### Results for crystals of three elements: maximum atomic spin moments

The table below lists the maximum atomic spin moments of 7 crystals of three elements, which I calculated with PBE in the unnamed code. Unlike the other columns, the mean atomic mass was not calculated but obtained from the formula.

```
crystal             max. spin moment of an atom (μB)  mean atomic mass (u)
FeCo4Pt3 (I4/mmm)                               2.99                109.60
Co2SiO4 (spinel)                                2.53                 29.99
TiV3O8 (Cmmm)                                   0.81                 27.39
VWO5 (Amm2)                                     0.66                 44.97
Fe7Co4Pt3 (P4/mmm)                              3.06                 86.56
Fe7Co5Ni2 (Cmmm)                                2.81                 57.35
SmLuIn2 (Heusler)                               5.70                138.74
```

As a rule, though with some exceptions, I find a larger maximum atomic spin moment for crystals whose mean atomic mass is higher. This does not hold for FeCo4Pt3 and Fe7Co4Pt3. Although the mean atomic mass of FeCo4Pt3 is higher (109.60 u compared with 86.56 u), its maximum atomic spin moment of 2.99 μB is smaller than the 3.06 μB of Fe7Co4Pt3. I obtain the largest maximum atomic spin moment for SmLuIn2, with 5.70 μB, and the smallest for VWO5, with 0.66 μB.